Crystals that contain silicon: calculated bulk modulus, maximum zone-centre phonon frequency without LO shift, shear modulus and density

I ran PET-MAD-S 1.6 calculations in UPET for 12 crystals that contain silicon, and the table gives the resulting bulk modulus, maximum zone-centre phonon frequency without LO shift, shear modulus and density.

```
crystal             bulk modulus (GPa)  max. phonon at Γ, no LO shift (cm⁻¹)  shear modulus (GPa)  density (g/cm³)
Si7C3 (R3m)                        131                                825.84                81.46            2.876
Si5Ge6Sn (C2)                       73                                400.82                42.69            4.281
Si4Ge7Sn (P3m1)                     68                                397.45                41.39            4.474
ZrTiSi2 (Cmmm)                     113                                340.59                40.62            4.976
ZrSi2Ge3N8 (C2)                    189                                946.65                96.70            5.062
ZrVSi2 (P2_1/m)                    151                                449.36                99.35            5.370
Ti2SiSn (Pmn2_1)                   110                                356.01                45.40            5.696
WSi2GeO8 (C2/m)                    257                                867.34               146.70            6.691
WSiGe2O8 (Immm)                    247                                856.16               141.01            7.079
Ti2TaSiC2 (P6_3mc)                 185                                629.27               103.66            7.394
W2SiB (P-6m2)                      242                                696.68               140.27           12.961
AlW6SiC4 (P-6m2)                   257                                671.60               114.32           13.771
```

- Of all the crystals in the table, WSi2GeO8 came out with the highest shear modulus, 146.70 GPa, while ZrTiSi2 came out with the lowest shear modulus, 40.62 GPa.
- Crystals with a higher bulk modulus mostly had a higher shear modulus as well.
- This did not hold for ZrTiSi2 compared with Si5Ge6Sn. With a higher bulk modulus of 113 GPa against 73 GPa, ZrTiSi2 still had a lower shear modulus, 40.62 GPa against 42.69 GPa.
- The 4 crystals that contain tungsten had a mean shear modulus of 135.57 GPa, against 68.91 GPa for the rest.